# Crystals of space group C2/c: volume per atom and band gap

Calculations with CP2K 2026.2 at the PBE+D3(BJ) level furnish the volume per atom and band gap of the 6 crystals of space group C2/c collected in the following table. The column giving the mean atomic mass is derived from the formula, not from the calculations.

\begin{tabular}{lrrr}
\hline
crystal & volume per atom (Å³) & mean atomic mass (u) & band gap (eV) \\
\hline
CsLuC2O6 & 15.43 & 42.79 & 4.383 \\
CsGaS2 & 31.39 & 66.69 & 3.110 \\
GeSe2 & 28.32 & 76.86 & 0.753 \\
SnO2 & 15.48 & 50.24 & 0.404 \\
Sb2Te3 & 30.66 & 125.26 & 0.000 \\
InCuO & 18.46 & 64.79 & 0.000 \\
\hline
\end{tabular}

A higher mean atomic mass tends to accompany a larger volume per atom in this table. Compare GeSe2 with CsGaS2. With 76.86 u against 66.69 u, GeSe2 has a higher mean atomic mass, yet its volume per atom of 28.32 Å³ is smaller than the 31.39 Å³ of CsGaS2. Averaged over the 3 crystals that contain oxygen, the volume per atom is 16.46 Å³, compared with 30.12 Å³ for the others. Of the crystals in the table, CsGaS2 has the largest volume per atom, at 31.39 Å³, and CsLuC2O6 the smallest, at 15.43 Å³.